This entry records volume per atom, density and band gap of 11 crystals of space group R3m that contain phosphorus. The values were calculated with PBE+D3(BJ), using GPAW.

```
crystal  volume per atom (Å³)  density (g/cm³)  band gap (eV)
CaMgPCl                 22.50             2.41          1.907
Al2AsP                  21.52             3.08          1.349
MgMnPCl                 18.88             3.20          0.000
CaMgPI                  25.76             3.58          1.836
Be2PI                   19.82             3.68          1.168
AlGaAsP                 21.72             3.87          1.235
SiPbP2                  25.45             4.85          0.147
CdHgPCl                 28.04             5.62          0.000
Hg2PI                   31.86             7.28          0.000
TaPC2                   11.56             8.47          0.000
Pt2PBr                  19.74            10.54          0.000
```

The highest density was found for Pt2PBr, at 10.54 g/cm³. The lowest density was that of CaMgPCl, at 2.41 g/cm³. Where the band gap was larger, the density was mostly lower. Against this tendency, AlGaAsP had a larger band gap than MgMnPCl (1.235 eV and 0.000 eV) but a higher density (3.87 g/cm³ and 3.20 g/cm³). Of the crystals listed, 3 contain magnesium. Their mean density was 3.06 g/cm³, that of the others 5.92 g/cm³.

Measured band gaps are usually larger than those calculated with PBE+D3(BJ).